**Distance to the site's neighbours, gap between filled and empty levels, substitution energy and change in volume per atom of sodium-doped crystals that contain oxygen**

Calculations with PBEsol in VASP 6.6.1 give the distance to the site's neighbours, gap between filled and empty levels, substitution energy and change in volume per atom of 14 sodium-doped crystals that contain oxygen, collected in the table below.

```
crystal    crystal structure                      defect  mean distance to neighbours (Å)  gap between filled and empty levels (eV)  substitution energy (eV)  change in volume (%)
Li2O            antifluorite  Na-doped, cell of 24 atoms                             2.13                                     4.786                       1.8                  5.56
LuAgO2                  R-3m  Na-doped, cell of 28 atoms                             2.15                                     2.264                      −1.8                  0.40
ZnO                 wurtzite  Na-doped, cell of 36 atoms                             2.19                                     0.000                       1.4                  1.02
LiAlO2              P4_12_12  Na-doped, cell of 32 atoms                             2.20                                     4.449                       1.0                  2.80
LiNbO2              P6_3/mmc  Na-doped, cell of 32 atoms                             2.20                                     1.667                       1.0                  2.23
Mg5ZnO6                 Cmmm  Na-doped, cell of 48 atoms                             2.23                                     0.000                       3.9                  0.47
Si2N2O                Cmc2_1  Na-doped, cell of 30 atoms                             2.33                                     0.000                       9.7                  1.47
CaTiSiO5                C2/c  Na-doped, cell of 32 atoms                             2.53                                     0.222                       5.1                  1.22
K3TaO8                 I-42m  Na-doped, cell of 24 atoms                             2.70                                     3.005                       0.6                 −3.15
KBrO4                 I4_1/a  Na-doped, cell of 24 atoms                             2.75                                     3.012                       0.7                 −3.50
KNbO3                    R3m  Na-doped, cell of 35 atoms                             2.82                                     2.126                       0.3                 −0.56
KBrO3                    R3m  Na-doped, cell of 35 atoms                             2.87                                     3.484                       0.6                 −0.77
Ba2ZrHfO6             P4/mmm  Na-doped, cell of 30 atoms                             2.99                                     0.000                       4.8                 −0.50
KLaHf2O6               I-42m  Na-doped, cell of 40 atoms                             3.12                                     4.075                       0.2                 −0.51
```

- Where the distance to the site's neighbours is larger, the change in volume per atom is mostly smaller.
- Na-doped Si2N2O and Na-doped LuAgO2 go against this tendency. Na-doped Si2N2O has the larger distance to the site's neighbours (2.33 Å against 2.15 Å), yet its change in volume per atom is larger than that of Na-doped LuAgO2: 1.47 % compared with 0.40 %.
- The comparison of Na-doped Ba2ZrHfO6 with Na-doped K3TaO8 runs against the trend as well. Although Na-doped Ba2ZrHfO6 has the larger distance to the site's neighbours (2.99 Å versus 2.70 Å), the change in volume per atom of Na-doped Ba2ZrHfO6, at −0.50 %, is larger than the −3.15 % found for Na-doped K3TaO8.
- Although Na-doped Li2O and Na-doped LuAgO2 share nearly the same distance to the site's neighbours (2.13 Å and 2.15 Å), they differ clearly in change in volume per atom, with 5.56 % and 0.40 %.

Each defect is neutral, and its energy assumes that atoms are exchanged with the pure elements.